Calculations with MACE-MPA-0 in MACE provided the maximum zone-centre phonon frequency without LO shift, minimum optical phonon frequency and density of 11 crystals that contain antimony, which are listed in the table below.

```
crystal     structure  max. phonon at Γ, no LO shift (cm⁻¹)  min. optical phonon at Γ (cm⁻¹)  density (g/cm³)
TaSbSe5          I4mm                                252.81                            -40.3             3.50
Ca2SbPO6        Fm-3m                                809.90                           -211.9             4.41
Ca2NbSbO6      P4/mmm                                569.06                           -160.1             4.60
In3B2Sb4P         R3m                                522.90                             17.9             5.51
GaSbSe3          Immm                                152.43                            -83.9             5.78
BSbN2             R3m                                848.43                            159.6             6.18
La2ZnNiSb4      P-4m2                                171.62                            -39.0             7.27
TiGaSb           Fdd2                                195.26                             66.7             7.34
LiAg2Sb       Heusler                                239.15                             75.5             7.48
LuSbO4         I4_1/a                                700.18                             49.6             8.09
Ni3Cu3Sb2       P-4m2                                194.66                             69.8             9.23
```

The table shows a tendency for the minimum optical phonon frequency to be higher in crystals whose density is higher. LuSbO4 and BSbN2 run against this tendency. LuSbO4 has the higher density of the two (8.09 g/cm³ and 6.18 g/cm³), while its minimum optical phonon frequency is lower (49.6 cm⁻¹ and 159.6 cm⁻¹). Of all entries, BSbN2 shows the highest minimum optical phonon frequency and Ca2SbPO6 the lowest, with values of 159.6 cm⁻¹ and -211.9 cm⁻¹. Splitting the table by whether the crystals contain oxygen gives a mean minimum optical phonon frequency of -107.5 cm⁻¹ for those 3 and 28.3 cm⁻¹ for the rest. Following common practice, the table gives imaginary phonon frequencies as negative numbers, and their presence means the structure is not stable in this form.